The table below holds mean nearest-neighbour distance and Poisson's ratio for 18 crystals of three elements. All values were calculated with PET-MAD-S 1.6 using UPET.

```
crystal          structure  mean nearest-neighbour distance (Å)  Poisson's ratio
BaPH                   R3m                               1.9052            0.248
TiSeO4                Cmmm                               1.9757            0.310
ZrHfH4               Fd-3m                               2.0504            0.387
Ti4VN5                Immm                               2.0958            0.267
Au4BrN               I-4m2                               2.2254            0.456
HfMoN2               P-3m1                               2.2360            0.262
BaNaF3    cubic perovskite                               2.2750            0.238
Hf3TaC4              Pm-3m                               2.2941            0.209
YFe2Si2             I4/mmm                               2.4076            0.266
Si2Ge3Pb              Imm2                               2.4530            0.263
Li4AgCl5            I4/mmm                               2.5316            0.302
Mg2PBr                P3m1                               2.5669            0.311
WSiGe                 I4mm                               2.6215            0.182
TaNb3W4               Cmmm                               2.7508            0.314
La3TlC               Pm-3m                               2.8175            0.226
Na6BiP               P-6m2                               2.9501            0.295
Pb5Te4S             I4/mmm                               3.1409            0.282
CsTlCl2              P-3m1                               3.3086            0.331
```

Of all entries, Au4BrN has the highest Poisson's ratio and WSiGe the lowest (0.456 and 0.182). Checked mean nearest-neighbour distance against Poisson's ratio: no clear connection in these data. The mean nearest-neighbour distance of Au4BrN (2.2254 Å) is close to that of HfMoN2 (2.2360 Å), but their Poisson's ratio values are 0.456 and 0.262. The 3 crystals that contain silicon average 0.237 in Poisson's ratio. The others average 0.296.